# A comparison of maximum atomic spin moment and degree of spin polarisation near the Fermi level across crystals with the cubic perovskite structure

The maximum atomic spin moment and degree of spin polarisation near the Fermi level of 7 crystals with the cubic perovskite structure are given in the table below. None of these values is measured: each was calculated with WC in FLEUR. Before these calculations, the structures were relaxed using a different method, PBEsol.

```
crystal,max. spin moment of an atom (μB),degree of spin polarisation (%)
RuPbO3,0.8,3.2
NiHgF3,1.7,4.5
LaMnO3,3.0,28.5
NdMnO3,3.2,85.1
NdCrO3,3.2,99.5
KCoF3,2.6,99.8
KFeF3,3.6,100.0
```

The maximum atomic spin moment ranges from 0.8 μB for RuPbO3 up to 3.6 μB for KFeF3. In most cases a higher degree of spin polarisation near the Fermi level goes with a larger maximum atomic spin moment. One exception concerns KCoF3 and NdMnO3. The degree of spin polarisation near the Fermi level is higher for KCoF3 (99.8 %) than for NdMnO3 (85.1 %), while the maximum atomic spin moment of KCoF3, at 2.6 μB, is smaller than that of NdMnO3, at 3.2 μB.